I calculated the mean nearest-neighbour distance, bulk modulus and minimum direct gap of 13 crystals that contain selenium with GFN1-xTB in tblite 0.8.0 and list the results in the table below. The mean atomic mass in the table is not a result of the calculations but follows directly from each formula.

```
crystal            mean atomic mass (u)  mean nearest-neighbour distance (Å)  bulk modulus (GPa)  minimum direct gap (eV)
ZrSe2 (P2_1/c)                     83.1                               2.6620                45.7                    0.577
ZrSe2 (I4_1/amd)                   83.1                               2.6210                46.5                    0.480
WMoSe4 (P-6m2)                     99.3                               2.5474                49.2                    1.284
WMoSe3S (Cm)                       91.5                               2.4830                52.2                    1.477
WMoSe2S2 (P-6m2)                   83.6                               2.4868                53.8                    1.420
WSe2 (P6_3/mmc)                   113.9                               2.5197                55.0                    1.971
HfW3Se4S4 (P-6m2)                  97.8                               2.4974                55.2                    0.577
W2Mo2SeS7 (Pm)                     71.9                               2.4310                57.0                    1.496
W2Mo2SeS7 (P3m1)                   71.9                               2.4417                57.6                    1.273
WSeS (P6_3mc)                      98.3                               2.4541                60.1                    2.082
WSeS (R3m)                         98.3                               2.4547                60.8                    2.137
ZrSe2 (Pca2_1)                     83.1                               2.6598                63.0                    0.442
ZrSe2 (Pa-3)                       83.1                               2.6816                74.9                    0.189
```

The bulk modulus ranges from 45.7 GPa for ZrSe2 (P2_1/c) to 74.9 GPa for ZrSe2 (Pa-3). Within this table, the bulk modulus and the mean nearest-neighbour distance appear to be unrelated.